The table below lists the elastic constant C44, maximum zone-centre phonon frequency without LO shift, elastic constant C11 and Young's modulus of 7 crystals of space group R3m, calculated with rev-vdW-DF2 in CP2K.

```json
[
  {"crystal": "GeSnTeSe", "C44 (GPa)": 26.62, "max. phonon at Γ, no LO shift (cm⁻¹)": 168.4, "C11 (GPa)": 82, "Young's modulus (GPa)": 54},
  {"crystal": "ScSbTeSe2", "C44 (GPa)": 22.77, "max. phonon at Γ, no LO shift (cm⁻¹)": 247.1, "C11 (GPa)": 87, "Young's modulus (GPa)": 62},
  {"crystal": "Al2TeSe", "C44 (GPa)": 8.81, "max. phonon at Γ, no LO shift (cm⁻¹)": 438.1, "C11 (GPa)": 82, "Young's modulus (GPa)": 43},
  {"crystal": "Sb2Te2S", "C44 (GPa)": 38.47, "max. phonon at Γ, no LO shift (cm⁻¹)": 196.9, "C11 (GPa)": 83, "Young's modulus (GPa)": 65},
  {"crystal": "SnBiSbTe4", "C44 (GPa)": 29.36, "max. phonon at Γ, no LO shift (cm⁻¹)": 153.7, "C11 (GPa)": 70, "Young's modulus (GPa)": 53},
  {"crystal": "GeBiSbTe4", "C44 (GPa)": 28.28, "max. phonon at Γ, no LO shift (cm⁻¹)": 161.1, "C11 (GPa)": 75, "Young's modulus (GPa)": 56},
  {"crystal": "BiSbSe3", "C44 (GPa)": 26.11, "max. phonon at Γ, no LO shift (cm⁻¹)": 187.5, "C11 (GPa)": 85, "Young's modulus (GPa)": 57}
]
```

Among these crystals, Al2TeSe has the highest maximum zone-centre phonon frequency without LO shift, at 438.1 cm⁻¹, and SnBiSbTe4 the lowest, at 153.7 cm⁻¹. Taken as a whole, the table shows a tendency for the maximum zone-centre phonon frequency without LO shift to be higher in crystals whose elastic constant C11 is higher.

BiSbSe3 goes against this trend. Its elastic constant C11 is higher than that of Al2TeSe, 85 GPa against 82 GPa. Yet its maximum zone-centre phonon frequency without LO shift is lower, 187.5 cm⁻¹ against 438.1 cm⁻¹. For the 3 crystals in the table that contain bismuth, the mean maximum zone-centre phonon frequency without LO shift comes to 167.4 cm⁻¹. The remaining crystals have a mean of 262.6 cm⁻¹. Whether each of these crystals can actually be made is not decided by such calculations, and some exist only on paper.